**The minimum direct gaps of crystals that contain chlorine**

The following table lists 9 crystals that contain chlorine together with their minimum direct gaps, values that were obtained from r2SCAN+rVV10 calculations carried out in VASP 6.6.1. Structural relaxation had been performed earlier with PBE, and the resulting crystal structures were used as they were. It should be kept in mind that the mean atomic mass is determined by the formula and is not an outcome of the calculations.

| crystal | structure | minimum direct gap (eV) | mean atomic mass (u) |
|---|---|---|---|
| SrClF | P4/nmm | 6.5 | 47.36 |
| Cs2RbLaCl6 | Fm-3m | 5.4 | 70.29 |
| Cs2NaLaCl6 | Fm-3m | 5.3 | 64.04 |
| NaCaLaCl6 | P312 | 5.0 | 46.08 |
| LiCuCl2 | P4/mmm | 2.2 | 35.35 |
| LiAg3Cl4 | C2/m | 2.0 | 59.04 |
| CdHgPCl | Pmm2 | 1.5 | 94.86 |
| KNa2SbCl6 | P4/m | 1.4 | 41.95 |
| Mn2AsCl | P-6m2 | 1.3 | 55.06 |

Within this set, SrClF has the largest minimum direct gap, at 6.5 eV, whereas Mn2AsCl has the smallest minimum direct gap, at 1.3 eV. In this table, the minimum direct gap and the mean atomic mass do not appear to be related in any clear way. Taken as a group, the 3 crystals that contain lanthanum show a mean minimum direct gap of 5.2 eV, compared with 2.5 eV for the others.